The table collects the calculated volume per atom and density of 13 crystals that contain iron, obtained with PBEsol as implemented in VASP 6.6.1. No calculation is required for the mean atomic mass, which is determined by the formula.

| crystal | volume per atom (Å³) | mean atomic mass (u) | density (g/cm³) |
|---|---|---|---|
| ScFeO3 (R32) | 10.692 | 29.8 | 4.62 |
| Sr2FeCoO6 (Fm-3m) | 10.807 | 38.6 | 5.93 |
| Ba2NbFeO6 (I4/mmm) | 13.107 | 51.9 | 6.58 |
| VFe (Cmmm) | 11.477 | 53.4 | 7.73 |
| Fe7Ni (Cmmm) | 11.007 | 56.2 | 8.48 |
| MnFe3CoNi3 (Pmm2) | 10.968 | 57.2 | 8.66 |
| FeCo (CsCl type) | 10.964 | 57.4 | 8.69 |
| CdFe2Co4Si (R-3m) | 11.602 | 61.0 | 8.73 |
| FeNiGe2 (P6/mmm) | 13.764 | 64.9 | 7.84 |
| Fe5CuSe6 (P-3m1) | 14.582 | 68.0 | 7.75 |
| Fe3Ni4Pt (P4/mmm) | 11.417 | 74.7 | 10.86 |
| HfFe2C (Heusler) | 10.770 | 75.5 | 11.65 |
| Zr2InFeCo (Cmmm) | 16.728 | 82.4 | 8.18 |

Crystals with a higher mean atomic mass tend to have a higher density as well. An exception to this tendency is provided by Fe5CuSe6 and MnFe3CoNi3: Fe5CuSe6 has the higher mean atomic mass of the two (68.0 u against 57.2 u), yet its density (7.75 g/cm³) is lower than that of MnFe3CoNi3 (8.66 g/cm³). Although the atoms of Fe5CuSe6 are heavier, it is less dense than MnFe3CoNi3. This is explained by the room they take up, with a volume per atom of 14.582 Å³ against 10.968 Å³. The tendency is also broken by Zr2InFeCo and CdFe2Co4Si. The mean atomic mass of Zr2InFeCo (82.4 u) is higher than that of CdFe2Co4Si (61.0 u), but the density of Zr2InFeCo (8.18 g/cm³) is lower than the 8.73 g/cm³ reported for CdFe2Co4Si. The lower density of Zr2InFeCo cannot be attributed to lighter atoms, since its atoms are heavier than those of CdFe2Co4Si. It arises instead from a larger volume per atom, 16.728 Å³ against 11.602 Å³.